**Crystals of space group Amm2 that contain phosphorus: Debye temperature, lattice parameter c and lattice parameter b**

This table gives Debye temperature, lattice parameter c and lattice parameter b for 13 crystals of space group Amm2 that contain phosphorus, all values calculated with SevenNet-l3i5 in SevenNet.

```
crystal     elastic Debye temperature (K)   c (Å)  b (Å)
In4SbP3                            246.08  12.314   8.70
In4As3P                            232.92  12.277   8.68
In3AuAs3P                          200.06  12.042   8.58
AlIn3As3P                          264.49  12.055   8.51
Al2In2As3P                         289.75  11.834   8.34
Al3InAs3P                          329.51  11.610   8.18
Al4SbP3                            396.40  11.389   8.03
Ga4SbP3                            319.03  11.330   8.02
Al4As3P                            368.91  11.328   8.01
Al4AsP3                            453.95  11.099   7.85
B4BiP3                             595.56   9.641   6.76
B4SbP3                             673.70   9.507   6.68
B4AsP3                             613.78   9.244   6.53
```

B4SbP3 has the highest Debye temperature in the table, at 673.70 K, and In3AuAs3P the lowest, at 200.06 K. Crystals with a larger lattice parameter b generally have a lower Debye temperature.

The tendency does not hold for In4SbP3 and In3AuAs3P: the lattice parameter b of In4SbP3 is larger (8.70 Å against 8.58 Å), while its Debye temperature is higher (246.08 K against 200.06 K). The mean Debye temperature is 627.68 K for the 3 crystals that contain boron and 310.11 K for the remainder.